This table holds calculated maximum zone-centre phonon frequency without LO shift, transverse speed of sound, elastic constant C33 and longitudinal speed of sound for 10 crystals of space group P6_3mc. The method is SevenNet-l3i5, and the program is SevenNet 0.13.0.

```
crystal,"max. phonon at Γ, no LO shift (cm⁻¹)",transverse speed of sound (km/s),C33 (GPa),longitudinal speed of sound (km/s)
MoSiC2,911,3.47,455.23,8.2
SiSnC2,863,4.11,345.75,7.2
VSiC2,752,4.08,322.89,9.0
TiSiC2,790,4.01,239.70,8.3
ZrSiC2,715,3.23,231.42,6.9
ZnO,528,2.69,213.94,5.9
MgZnSe2,307,2.05,86.37,4.2
ScCdGe,188,1.75,84.81,3.9
Hg2SeS,236,1.32,71.64,2.9
LaAuPb,110,1.26,62.92,2.8
```

Crystals with a higher maximum zone-centre phonon frequency without LO shift mostly have a higher elastic constant C33 too. Compare TiSiC2 and VSiC2. The maximum zone-centre phonon frequency without LO shift of TiSiC2 is higher, 790 cm⁻¹ against 752 cm⁻¹, but its elastic constant C33 is lower: 239.70 GPa against 322.89 GPa. If we group by whether the crystals contain silicon, the 5 that do average 806 cm⁻¹ in maximum zone-centre phonon frequency without LO shift, and the others 274 cm⁻¹.